Mean nearest-neighbour distance, density and formation energy for crystals that contain phosphorus

The mean nearest-neighbour distance, density and formation energy given below for 16 crystals that contain phosphorus were obtained from r2SCAN calculations performed with the unnamed plane-wave code. The mean atomic mass requires no calculation, being determined by the composition of each crystal.

```
crystal         structure  mean nearest-neighbour distance (Å)  density (g/cm³)  formation energy (eV/atom)  mean atomic mass (u)
Na3PO4              I-42m                               1.8272             2.52                       −2.33                    20
Al4AsP3              Amm2                               2.3819             2.71                       −0.71                    34
SrMg2AsP             P4mm                               2.6406             2.97                       −1.02                    48
Al3As2P              Imm2                               2.4031             3.28                       −0.67                    44
AlGaInP3             Imm2                               2.4038             3.82                       −0.53                    51
Al4In3As4P3           R3m                               2.4598             4.17                       −0.52                    60
AlGa2In3P6             Cm                               2.4129             4.20                       −0.46                    58
MgSnP              P4/nmm                               2.5421             4.26                       −0.31                    58
GaIn3P4                Cm                               2.4618             4.59                       −0.38                    67
Ga5InAs3P3           P31m                               2.4099             4.84                       −0.44                    65
Cd2Sn2AsP3             Pc                               2.5234             4.97                       −0.15                    79
In6SbAs2P3           P31m                               2.6011             5.19                       −0.33                    88
MgCdPb2P4             I-4                               2.5684             5.24                       −0.11                    84
In3Sb2P              Pmm2                               2.6856             5.38                       −0.25                   103
Sr4Bi2PN             Amm2                               2.8776             5.46                       −0.83                   102
Co2P         antifluorite                               2.2109             7.43                       −0.48                    50
```

The mean nearest-neighbour distance ranges from 1.8272 Å for Na3PO4 to 2.8776 Å for Sr4Bi2PN. As a rule, though not in every case, the mean nearest-neighbour distance is larger for crystals whose mean atomic mass is higher. A comparison of Ga5InAs3P3 and SrMg2AsP runs against this tendency. Ga5InAs3P3 has the higher mean atomic mass of the two (65 u against 48 u), while its mean nearest-neighbour distance (2.4099 Å) is smaller than that of SrMg2AsP (2.6406 Å).